**Calculated formation energies of crystals that contain iodine**

This table holds calculated formation energies for 7 crystals that contain iodine, obtained with PBEsol in VASP 6.6.1. The mean atomic mass was derived from the formula rather than computed.

```
crystal                    mean atomic mass (u)  formation energy (eV/atom)
Zn4CI4 (I4/mmm)                              87                        0.28
LuCuSbI (P3m1)                              122                       -0.33
NaGeI3 (cubic perovskite)                    95                       -0.74
CsRbSiI5Br (Imm2)                           107                       -1.08
Rb2NaSbI6 (P4/mmm)                          108                       -1.10
CsRbSnI5Br (Imm2)                           117                       -1.14
K2Na3I5 (I4/mmm)                             78                       -1.48
```

The formation energy and the mean atomic mass did not appear to be related in any clear way here. The lowest formation energy in the table belonged to K2Na3I5 (-1.48 eV/atom), the highest to Zn4CI4 (0.28 eV/atom).